For 6 crystals of four elements, we calculated the effective electron mass and band gap with rSCAN in VASP, and the results are gathered in the table below. The crystal structures used here had been relaxed beforehand with PBEsol. Unlike the other columns, the mean atomic mass needs no calculation of the crystal. The formula fixes it.

```
crystal     structure  electron mass (mₑ)  band gap (eV)  mean atomic mass (u)
BaSrHf2O6      P4/mmm                 0.5          4.263                  67.8
Sr4GeTe4Se        R3m                 0.3          1.306                 101.2
Sc2AlInN4      P4/mmm                 0.3          1.251                  36.0
YScAl2O6        Fm-3m                 0.7          2.118                  28.4
K2Na2Br2O      I4/mmm                 0.4          1.571                  42.9
BaSrHf2O6       Fm-3m                 0.5          4.226                  67.8
```

The largest band gap in the table belongs to BaSrHf2O6 (P4/mmm) (4.263 eV). The smallest band gap belongs to Sc2AlInN4 (1.251 eV). Crystals with a larger band gap mostly have a larger effective electron mass as well, although this is a tendency rather than a strict rule. Compare BaSrHf2O6 (P4/mmm) with YScAl2O6. Although the band gap of BaSrHf2O6 (P4/mmm) (4.263 eV) is larger than that of YScAl2O6 (2.118 eV), the effective electron mass of BaSrHf2O6 (P4/mmm) (0.5 mₑ) is smaller than that of YScAl2O6 (0.7 mₑ). Averaged over the 3 crystals that contain strontium, the band gap is 3.265 eV, compared with 1.647 eV for the remaining crystals.